Electron affinity and band gap of films that contain antimony from calculation

Below are 19 films that contain antimony. For each one, Quantum ESPRESSO calculations at the PBEsol level give the electron affinity and band gap shown.

<table>
<tr><th>crystal</th><th>crystal structure</th><th>film</th><th>electron affinity (eV)</th><th>band gap (eV)</th></tr>
<tr><td>GaInSbP(11-20)</td><td>R3m</td><td>8.4 Å</td><td>3.994</td><td>0.84</td></tr>
<tr><td>Ga5SbAs2P2(010)</td><td>Cm</td><td>6.0 Å</td><td>4.899</td><td>0.15</td></tr>
<tr><td>In5SbP4(11-20)</td><td>R3m</td><td>8.5 Å</td><td>3.951</td><td>1.08</td></tr>
<tr><td>In2SbAs(11-20)</td><td>P3m1</td><td>4.4 Å</td><td>3.637</td><td>1.50</td></tr>
<tr><td>Ga2BiSb(110)</td><td>–</td><td>9 Å, Bi at the surface</td><td>3.809</td><td>0.27</td></tr>
<tr><td>Ga3InSbAs3(010)</td><td>Cm</td><td>10.4 Å</td><td>4.214</td><td>0.62</td></tr>
<tr><td>Al2SbAs(11-20)</td><td>P3m1</td><td>4.2 Å</td><td>3.831</td><td>1.66</td></tr>
<tr><td>AlGa4Sb5(11-20)</td><td>R3m</td><td>8.7 Å</td><td>4.041</td><td>0.55</td></tr>
<tr><td>Sb2TeSeS(010)</td><td>P2_1/m</td><td>8.1 Å</td><td>3.839</td><td>1.13</td></tr>
<tr><td>Al2B2SbAs3(010)</td><td>Cm</td><td>3.7 Å</td><td>4.011</td><td>1.26</td></tr>
<tr><td>VGe2Sb(11-20)</td><td>R3m</td><td>3.6 Å</td><td>4.491</td><td>0.30</td></tr>
<tr><td>Ga3SbP2(11-20)</td><td>P3m1</td><td>8.0 Å</td><td>4.124</td><td>0.83</td></tr>
<tr><td>GaInSbAs(11-20)</td><td>R3m</td><td>6.5 Å</td><td>4.591</td><td>0.18</td></tr>
<tr><td>BiSbTe2S(010)</td><td>Pm</td><td>10.5 Å</td><td>4.428</td><td>0.53</td></tr>
<tr><td>AlIn4Sb5(100)</td><td>Imm2</td><td>6.9 Å</td><td>4.547</td><td>0.15</td></tr>
<tr><td>Sb2Te2Se(010)</td><td>C2/m</td><td>8.4 Å</td><td>4.296</td><td>0.43</td></tr>
<tr><td>Ga4InSb4P(010)</td><td>Cm</td><td>8.6 Å</td><td>3.983</td><td>0.69</td></tr>
<tr><td>Al2Ga3Sb2As3(11-20)</td><td>R3m</td><td>4.1 Å</td><td>3.744</td><td>1.47</td></tr>
<tr><td>Ca4SbAsO(100)</td><td>I4mm</td><td>4.6 Å</td><td>1.709</td><td>1.03</td></tr>
</table>

Sort the table by band gap, and the electron affinity mostly decreases along it. Ga3SbP2(11-20) does not fit this tendency: its band gap is larger than that of Ga2BiSb(110) (0.83 eV against 0.27 eV), yet its electron affinity is larger, 4.124 eV against 3.809 eV.